# Results for films with (11-20) faces (ionisation energy and minimum direct gap)

What follows are calculated ionisation energy and minimum direct gap for 18 films with (11-20) faces. I did the calculations in VASP at the HSEsol level. The crystal structures I started from were relaxed with PBE.

```
crystal            crystal structure             film  ionisation energy (eV)  minimum direct gap (eV)
NaAuTe(11-20)               P6_3/mmc            4.7 Å                     4.1                     1.20
SnPbTeS(11-20)                   R3m           11.0 Å                     4.8                     1.02
Sc2AlInN4(11-20)                P3m1            5.2 Å                     5.1                     2.19
GeSn2Te2Se(11-20)               P3m1            8.7 Å                     5.1                     1.15
Si5Ge(11-20)                    P3m1  7.8 Å, H-capped                     5.1                     1.80
Pb2TeSe(11-20)                  R-3m            9.0 Å                     5.2                     1.54
GeTe(11-20)                      R3m            6.3 Å                     5.3                     1.05
In3SbAsP(11-20)                 P3m1            6.6 Å                     5.4                     1.20
GaInAs2(11-20)                   R3m            6.3 Å                     5.4                     1.29
B2PN(11-20)                      R3m            7.3 Å                     5.5                     1.77
AlGa2Sb2As(11-20)               P3m1            4.3 Å                     5.6                     2.08
AlIn2As3(11-20)                 P3m1            4.3 Å                     5.8                     2.42
HgZnTe2(11-20)                  P3m1            9.0 Å                     5.8                     1.83
Al5As4P(11-20)                   R3m            8.0 Å                     5.9                     2.12
ZnTe(11-20)                 wurtzite            8.7 Å                     6.0                     2.79
InN(11-20)                  wurtzite            7.2 Å                     6.0                     1.31
Al3As2P(11-20)                  P3m1            4.0 Å                     6.3                     2.92
MgAlGaO4(11-20)                  R3m            7.9 Å                     7.0                     3.92
```

MgAlGaO4(11-20) comes out on top in ionisation energy at 7.0 eV, while NaAuTe(11-20) sits at the bottom with 4.1 eV. Where the ionisation energy is higher, the minimum direct gap is mostly larger as well. Compare InN(11-20) with Sc2AlInN4(11-20). The ionisation energy of InN(11-20) is 6.0 eV, that of Sc2AlInN4(11-20) 5.1 eV, but the minimum direct gap of InN(11-20), 1.31 eV, is smaller than that of Sc2AlInN4(11-20), 2.19 eV. In3SbAsP(11-20) and Si5Ge(11-20) likewise do not fit. Although the ionisation energy of In3SbAsP(11-20) is higher (5.4 eV versus 5.1 eV), In3SbAsP(11-20) has a minimum direct gap of 1.20 eV, which is smaller than the 1.80 eV I got for Si5Ge(11-20). Split by whether they contain aluminium, the crystals give mean ionisation energies of 6.0 eV (those 6) and 5.3 eV (the rest).